Comparing density of states near the Fermi level, band gap and surface energy across films that contain calcium

We calculated density of states near the Fermi level, band gap and surface energy for 8 films that contain calcium. The method was PBEsol and the program was GPAW 26.7.0. The results are collected in the table below.

| crystal | crystal structure | film | DOS within 0.2 eV of the Fermi level (states/eV per atom) | band gap (eV) | surface energy (J/m²) |
|---|---|---|---|---|---|
| CaNiAgP2(100) | I-4m2 | 8.1 Å | 0.3 | 0.0 | 0.94 |
| CaCO(100) | I4mm | 7.2 Å | 0.4 | 0.0 | 0.54 |
| CaAlSi(11-20) | P-6m2 | 6.3 Å | 0.6 | 0.0 | 1.14 |
| CaMnSi(100) | P4/nmm | 7.8 Å | 0.6 | 0.0 | 1.32 |
| CaIn(100) | I4/mmm | 10.9 Å | 0.6 | 0.0 | 0.93 |
| CaAg(001) | Cmcm | 9.1 Å | 0.6 | 0.0 | 0.77 |
| CaCoNiP2(100) | I-4m2 | 7.7 Å | 0.6 | 0.0 | 1.43 |
| Ba2Ca5(100) | C2/m | 13.1 Å | 1.5 | 0.0 | 0.47 |

The surface energy and the density of states near the Fermi level show no clear relation in this table. For the surface energy, the two ends of the range are CaCoNiP2(100) and Ba2Ca5(100). CaCoNiP2(100) sits at the top with 1.43 J/m², and Ba2Ca5(100) sits at the bottom with 0.47 J/m².